# Formation energy, volume per atom and entropy at 298 K across crystals that contain nickel

For 9 crystals that contain nickel I calculated the formation energy, volume per atom and entropy at 298 K with PBEsol, using VASP, and collected the results in the table below.

<table>
<tr><th>crystal</th><th>formation energy (eV/atom)</th><th>volume per atom (Å³)</th><th>entropy at 298 K (J/(K·mol of atoms))</th></tr>
<tr><td>Al4NiRh3 (Im-3m)</td><td>-0.956</td><td>12.9</td><td>26</td></tr>
<tr><td>NiIr3 (P-6m2)</td><td>0.076</td><td>13.3</td><td>35</td></tr>
<tr><td>Al2NiCu (P-6m2)</td><td>-0.314</td><td>12.7</td><td>28</td></tr>
<tr><td>Ni3Ge (Cu3Au type)</td><td>-0.349</td><td>11.0</td><td>29</td></tr>
<tr><td>AlNiCu2 (F-43m)</td><td>-0.282</td><td>11.6</td><td>30</td></tr>
<tr><td>Al3NiRu2 (P-3m1)</td><td>-0.708</td><td>12.7</td><td>24</td></tr>
<tr><td>ZrNiRuSi2 (I-4m2)</td><td>-0.841</td><td>14.3</td><td>25</td></tr>
<tr><td>AlNi (Pmmn)</td><td>-0.616</td><td>11.9</td><td>26</td></tr>
<tr><td>InNi (P6/mmm)</td><td>-0.221</td><td>16.8</td><td>36</td></tr>
</table>

Looking down the columns, crystals with a higher entropy at 298 K usually also show a higher formation energy. Compare Al4NiRh3 with Al3NiRu2. Although Al4NiRh3 has the higher entropy at 298 K, 26 J/(K·mol of atoms) against 24 J/(K·mol of atoms), its formation energy of -0.956 eV/atom is lower than that of Al3NiRu2, -0.708 eV/atom. If you sort by entropy at 298 K, InNi comes out on top with 36 J/(K·mol of atoms) and Al3NiRu2 at the bottom with 24 J/(K·mol of atoms). The mean entropy at 298 K is 27 J/(K·mol of atoms) for the 5 crystals that contain aluminium and 31 J/(K·mol of atoms) for all the others.